Table of change in volume per atom and distance to the site's neighbours for point defects in crystals that contain iron

We now look at 14 point defects in crystals that contain iron. Their change in volume per atom and distance to the site's neighbours, as given below, come from EAM calculations carried out in LAMMPS 22 Jul 2025.

```
crystal,crystal structure,defect,change in volume (%),mean distance to neighbours (Å)
Fe,bcc,"Pt-doped, cell of 32 atoms",-0.6,2.494
FeCo,C2/m,12.5% Ni,0.2,2.460
FePd,R-3m,25% Ag,2.5,2.680
ZrFe2,cubic Laves,"Pt-doped, cell of 24 atoms",1.4,2.483
Fe5Ni4Pt,Pmmm,12.5% Co,0.1,2.530
FeCo6Pt7,P4/mmm,14.3% Pb,6.5,2.997
FeCo3Ni3Pt,P4mm,"16.7% Cu, −1.5% biaxial strain in the (001) plane",0.2,2.508
FeNi,C2,5.56% Co,-0.2,2.518
FeCo2Pt,C2/m,12.5% Ni,-0.3,2.557
Fe2Co3Ni3,P-4m2,8.33% Al,1.2,2.565
FeNi2Pt,Cmmm,25% Pd,6.4,2.582
Fe3Co2Ni7,Pmm2,14.3% Pt,1.4,2.543
Fe2CoNi,P4/mmm,12.5% Au,1.5,2.581
AlFe3,Fm-3m,12.5% Pb,3.3,2.667
```

Among these crystals, FeCo6Pt7 with 14.3% Pb has the largest distance to the site's neighbours, at 2.997 Å, and FeCo with 12.5% Ni the smallest distance to the site's neighbours, at 2.460 Å. There is a general tendency for the change in volume per atom to be larger in crystals whose distance to the site's neighbours is larger. Not every pair follows this. Although FeCo2Pt with 12.5% Ni has a larger distance to the site's neighbours than Pt-doped ZrFe2 (2.557 Å against 2.483 Å), its change in volume per atom is smaller (-0.3 % against 1.4 %).